# Table of minimum direct gap, minimum optical phonon frequency, mean nearest-neighbour distance and electronic permittivity for crystals that contain indium

I ran PBE calculations in the unnamed plane-wave code for 12 crystals that contain indium and collected their minimum direct gap, minimum optical phonon frequency, mean nearest-neighbour distance and electronic permittivity in the table below.

```
crystal    structure  minimum direct gap (eV)  min. optical phonon at Γ (cm⁻¹)  mean nearest-neighbour distance (Å)  electronic relative permittivity
CsInBrF2        Imm2                      3.3                            −27.0                                 2.50                             3.099
Al2InAs2P       Imm2                      1.3                             75.9                                 2.45                            10.184
AlInP2         P-4m2                      1.6                            101.3                                 2.44                             9.433
YSc2InN4         R3m                      1.6                             94.0                                 2.31                             9.811
Y2Sc3InN6       C2/m                      1.4                            113.5                                 2.28                             9.767
Sc3In2N5        C2/m                      1.7                            140.0                                 2.25                             9.679
Sc2InN3         Immm                      1.6                            129.3                                 2.24                             9.550
Sc4InN5         C2/m                      1.4                            123.2                                 2.23                             9.875
Sc2AlInN4         Cm                      1.6                            143.9                                 2.17                             8.733
KInF4          I-4m2                      4.0                           −124.2                                 2.14                             2.115
ScGa2InN4         Pm                      1.5                             98.3                                 2.01                             6.720
Al3InN4           Pm                      2.0                            131.7                                 1.93                             5.291
```

I find the largest minimum direct gap for KInF4, 4.0 eV, and the smallest minimum direct gap for Al2InAs2P, 1.3 eV. The data show an inverse link between minimum direct gap and electronic permittivity, although some crystals may not follow it. Not every crystal fits. Compared with ScGa2InN4, Sc3In2N5 has a larger minimum direct gap (1.7 eV versus 1.5 eV) but a higher electronic permittivity (9.679 versus 6.720). The phonon table uses negative numbers for imaginary frequencies. If the table contains one, the structure is not stable in the form shown, and I treat it accordingly.